Longitudinal speed of sound, elastic constant C13 and transverse speed of sound for a set of crystals of space group P4/mmm

This table contains 13 crystals of space group P4/mmm and their longitudinal speed of sound, elastic constant C13 and transverse speed of sound, each calculated with PET-OMat-S in UPET 0.3.1.

```
crystal    longitudinal speed of sound (km/s)  C13 (GPa)  transverse speed of sound (km/s)
KScTi2O6                                8.149      102.5                               4.1
Sr2MnCrO6                               6.822      104.1                               3.9
La2ZnSiO6                               6.465      107.3                               3.5
CaYFe2O5                                6.262       68.5                               3.2
Ti2AlAg                                 5.489       88.7                               2.9
Ga2RhRu                                 5.417      133.2                               2.9
Fe5Ni2Pt3                               4.942      144.0                               2.8
Sc2V2CoCu                               5.347       93.4                               2.7
CoNiB2                                  6.943      263.8                               2.7
AlCu2Mo3                                5.428      146.1                               2.3
ZnGeTe2                                 3.556       25.1                               2.0
NiRuGe2                                 4.710      139.4                               1.9
La2CuPd                                 3.145       49.6                               1.3
```

Where the longitudinal speed of sound is higher, the transverse speed of sound is usually higher as well. The tendency does not hold for CoNiB2 and CaYFe2O5. The longitudinal speed of sound of CoNiB2 is higher, 6.943 km/s against 6.262 km/s, but its transverse speed of sound, 2.7 km/s, is lower than that of CaYFe2O5, 3.2 km/s. Sr2MnCrO6 and CoNiB2 match closely in longitudinal speed of sound (6.822 km/s, 6.943 km/s) but not in transverse speed of sound (3.9 km/s, 2.7 km/s).